The table below lists the Poisson's ratio and mean nearest-neighbour distance of 11 crystals that contain selenium, calculated with PET-OMAD-S in UPET.

```
crystal       structure  Poisson's ratio  mean nearest-neighbour distance (Å)
Ga2TeSeS             Cc           0.1848                               2.3850
ZnHgSnSe2S2          C2           0.2600                               2.4104
Pb6Te5Se           C2/m           0.3026                               3.1598
Zn2SeS              R3m           0.3067                               2.3490
Li2Al2TeSe3          C2           0.3084                               2.4583
CdPb3Te2SeS          P1           0.3163                               2.9819
Zn2Cd4Te4SeS         C2           0.3454                               2.6036
Mg2SeS              R3m           0.3665                               2.4779
CdCu2SnSe4         Aem2           0.3686                               2.4228
PtPbTeSe            R3m           0.3960                               2.7490
Au2Se             Pn-3m           0.4500                               2.3804
```

Sorting the entries by Poisson's ratio gives no recognizable pattern in the mean nearest-neighbour distance. A close match in Poisson's ratio does not mean a close match in mean nearest-neighbour distance: Pb6Te5Se and Zn2SeS have 0.3026 and 0.3067, but 3.1598 Å and 2.3490 Å.